## Crystals of space group P-62m that contain phosphorus: density, formation energy and lattice parameter a

Using PBEsol as implemented in VASP 6.6.1, the density, formation energy and lattice parameter a were computed for 13 crystals of space group P-62m that contain phosphorus. The table summarizes these values. The mean atomic mass is derived from the composition given by the formula, not from any calculation.

```
crystal       density (g/cm³)  mean atomic mass (u)  formation energy (eV/atom)   a (Å)
NaCaP                   2.342                    31                       -0.80  7.3478
RbK2Ti3P3Br6            3.463                    59                       -1.09  7.2251
Hf3P2S3                 7.707                    87                       -1.20  7.0228
Ti3P2S3                 3.864                    38                       -1.00  6.7162
Ca2PH3O6                2.841                    18                       -2.03  6.4749
PdPtP                  12.722                   111                       -0.40  6.3525
CrGaP                   6.622                    51                       -0.09  6.3507
TaP                    10.029                   106                       -0.37  6.1477
Mn2P                    7.002                    47                       -0.59  5.9989
MnFeP                   7.067                    47                       -0.63  5.9406
Ta2NbP3                 9.762                    91                       -1.04  5.6964
Ta6AsP5                11.621                   110                       -0.86  5.6726
W6P5N                  12.916                   106                       -0.34  5.4802
```

The values of lattice parameter a span the interval between W6P5N, at 5.4802 Å, and NaCaP, at 7.3478 Å. Crystals with a larger lattice parameter a tend to have a lower density, although the relation is not strict. A case that does not fit is that of PdPtP and MnFeP. The lattice parameter a is 6.3525 Å for PdPtP and 5.9406 Å for MnFeP, and the density is 12.722 g/cm³ and 7.067 g/cm³, so the crystal with the larger lattice parameter a here has the higher density.